# Calculated maximum atomic spin moment and maximum gap near the Fermi level for point defects in crystals that contain titanium

In this example, GPAW and PBE were used to calculate the maximum atomic spin moment and maximum gap near the Fermi level for 10 point defects in crystals that contain titanium, and the results are collected in the table below.

```
crystal    crystal structure                                      defect  max. spin moment of an atom (μB)  max. gap near the Fermi level (eV)
NaTiSi2O6               C2/c                Ti vacancy, cell of 39 atoms                              0.00                               2.369
Ti3GeO8                 P2/m  Ti vacancy (site 2 of 2), cell of 47 atoms                              0.00                               1.920
TiO2                  P2_1/c                                      25% Nb                              0.24                               2.269
BaTiAl2O6                R-3                  Ge-doped, cell of 40 atoms                              0.24                               3.071
BaSrTi2O6               P4mm                   P-doped, cell of 40 atoms                              0.26                               0.958
ZrTi3O8                 C222  Ti vacancy (site 1 of 2), cell of 35 atoms                              0.38                               1.840
ZrHf2TiO8                 Pm  Hf vacancy (site 1 of 2), cell of 23 atoms                              0.47                               2.139
TiCl3                      –           Sn-doped, sheet, cell of 32 atoms                              0.74                               1.185
Ti3MnO8               P6_3mc   O vacancy (site 2 of 4), cell of 23 atoms                              3.41                               1.043
TiMnO3                   R-3                  Sb-doped, cell of 40 atoms                              4.23                               0.425
```

One trend stands out: when the maximum gap near the Fermi level is larger, the maximum atomic spin moment is in most cases smaller. Not every pair follows it. Compare TiO2 with 25% Nb and the Ti vacancy in Ti3GeO8: the maximum gap near the Fermi level of TiO2 with 25% Nb is 2.269 eV, that of the Ti vacancy in Ti3GeO8 is 1.920 eV, but for the maximum atomic spin moment we find 0.24 μB for TiO2 with 25% Nb and 0.00 μB for the Ti vacancy in Ti3GeO8, so the maximum atomic spin moment of TiO2 with 25% Nb is larger.